Density and lattice parameter a of crystals of the NiAs type: calculated values

The table lists the density and lattice parameter a of 6 crystals of the NiAs type, calculated with PW91 in SIESTA. The mean atomic mass was not a result of the calculations but followed from the chemical formula.

| crystal | density (g/cm³) | a (Å) | mean atomic mass (u) |
|---|---|---|---|
| VN | 6.25 | 2.7774 | 32.47 |
| SiGe | 4.45 | 3.8587 | 50.36 |
| ZrN | 7.15 | 3.1986 | 52.62 |
| AlAg | 6.50 | 2.9802 | 67.43 |
| NiSb | 8.37 | 3.9905 | 90.23 |
| WN | 15.96 | 2.8610 | 98.92 |

No clear relation between the lattice parameter a and the mean atomic mass was found in this table. Averaged over the 3 crystals that contain nitrogen, the lattice parameter a was 2.9457 Å. The remaining crystals averaged 3.6098 Å.